### Calculated change in volume per atom and distance to the site's neighbours of point defects in crystals that contain cadmium

The table lists 17 point defects in crystals that contain cadmium with their change in volume per atom and distance to the site's neighbours. All values were calculated with LDA in SIESTA 5.4.2.

```
crystal     crystal structure                                           defect  change in volume (%)  mean distance to neighbours (Å)
CdCu2SnTe4              I-42m                       Ag-doped, cell of 32 atoms                 1.317                            2.710
ZnCdTe2                 P-4m2                                         12.5% Bi                 2.580                            3.024
Zn3CdSe2S2               P3m1                                         16.7% In                 4.885                            2.712
CdZnS2                 Cmc2_1  25% Sb, −2% biaxial strain in the (10-10) plane                 0.437                            2.756
MgCdI2Br2                Pmm2                        S-doped, cell of 24 atoms                -2.743                            2.424
Zn3Cd2Te5               I-4m2                                            10% I                 2.818                            2.882
CdHgTeS                   R3m                       Al-doped, cell of 28 atoms                -0.614                            2.524
HgCdTe2                   R3m                       In-doped, cell of 28 atoms                 0.987                            2.859
CdP2                   Pna2_1                       Zn-doped, cell of 24 atoms                -1.861                            2.399
CdHgS2                    R3m                       Ga-doped, cell of 28 atoms                -0.257                            2.328
ZnCd2HgS4                P3m1                                           25% As                 1.586                            2.594
ZnCd3Se4                P-43m                       Al-doped, cell of 32 atoms                 1.330                            2.428
CdS                 rock salt                                           25% Sb                 5.080                            2.719
CdAs2                  I4_122                       Zn-doped, cell of 24 atoms                -1.972                            2.537
Cd4PbSe5                 Imm2                                         12.5% Al                -4.562                            2.404
Cd2SeS                   P3m1                                           25% As                 1.105                            2.597
Cd3Te2Se                 P3m1                       As-doped, cell of 36 atoms                -1.256                            2.550
```

The change in volume per atom and the distance to the site's neighbours tend to rise together. A larger change in volume per atom usually comes with a larger distance to the site's neighbours. Among the departures from this tendency is ZnCd2HgS4 with 25% As. Its change in volume per atom of 1.586 % exceeds the 0.437 % of CdZnS2 with 25% Sb, whereas its distance to the site's neighbours (2.594 Å) is smaller than the 2.756 Å found for CdZnS2 with 25% Sb. ZnCdTe2 with 12.5% Bi has the largest distance to the site's neighbours in the table, 3.024 Å. Ga-doped CdHgS2 has the smallest, 2.328 Å. Group the crystals that contain tellurium. There are 6 of them, with a mean distance to the site's neighbours of 2.758 Å. The others average 2.536 Å.